Using LAK in VASP, we calculated the Fermi velocity and density of states near the Fermi level of 10 crystals of two elements, and the results are collected in the table below. The structures used here come from an earlier relaxation with PBE, a different method from the one used for the values. The figure for mean atomic mass is no product of the calculations: the formula fixes it.

```
crystal               mean Fermi velocity (×10⁵ m/s)  DOS within 0.2 eV of the Fermi level (states/eV per atom)  mean atomic mass (u)
FeRu (Cmmm)                                     5.08                                                      0.567                  78.5
Si2Sn (antifluorite)                           12.63                                                      0.501                  58.3
TaNb2 (Fmmm)                                    4.94                                                      1.315                 122.3
TiPt (Pmma)                                     3.66                                                      0.828                 121.5
IrW (P4/mmm)                                    8.35                                                      0.389                 188.0
Ni3Au (Cu3Au type)                              2.77                                                      1.168                  93.3
NiSi (zinc blende)                              8.59                                                      0.478                  43.4
CuIr (Cmmm)                                     4.26                                                      0.969                 127.9
Al3Ni (Cu3Au type)                              6.89                                                      0.477                  34.9
Ni3Sb (Fm-3m)                                   5.28                                                      0.656                  74.5
```

For Fermi velocity, Si2Sn sits at the upper end of the table with 12.63 ×10⁵ m/s and Ni3Au at the lower end with 2.77 ×10⁵ m/s. The density of states near the Fermi level and the Fermi velocity pull in opposite directions for most of these crystals, a higher density of states near the Fermi level generally coming with a lower Fermi velocity. The trend is not without exceptions. The density of states near the Fermi level of Si2Sn is higher than that of IrW, 0.501 states/eV per atom compared with 0.389 states/eV per atom, but the Fermi velocity of Si2Sn is higher: 12.63 ×10⁵ m/s against 8.35 ×10⁵ m/s.